The following table gathers 11 sheets that contain sulfur, together with their ionisation energy and electron affinity as calculated at the TPSS level in VASP 6.6.1. Before these calculations, all structures were relaxed with a different method, PBEsol.

| crystal | ionisation energy (eV) | electron affinity (eV) |
|---|---|---|
| HfS2 | 6.399 | 5.14 |
| PtSnS4 | 6.149 | 4.76 |
| PtSnSe2S2 | 5.502 | 4.62 |
| BiAsS3 | 5.862 | 4.40 |
| As2S3 | 5.469 | 4.34 |
| InS | 6.467 | 4.29 |
| Bi2S3 | 5.910 | 4.27 |
| BiSbS3 | 5.843 | 4.27 |
| Sb2S3 | 5.377 | 4.07 |
| GeS | 4.528 | 3.14 |
| PbS | 4.353 | 2.61 |

There is a general tendency in the table for the electron affinity to increase as the ionisation energy increases. Contrary to this tendency, InS has a higher ionisation energy than PtSnSe2S2 (6.467 eV against 5.502 eV), while its electron affinity is smaller (4.29 eV against 4.62 eV). You will find one more exception when you look at Bi2S3 and As2S3: the ionisation energy of Bi2S3 is higher, 5.910 eV against 5.469 eV, while its electron affinity is still smaller, 4.27 eV compared with 4.34 eV. Of all the crystals here, HfS2 has the largest electron affinity (5.14 eV), while PbS has the smallest (2.61 eV).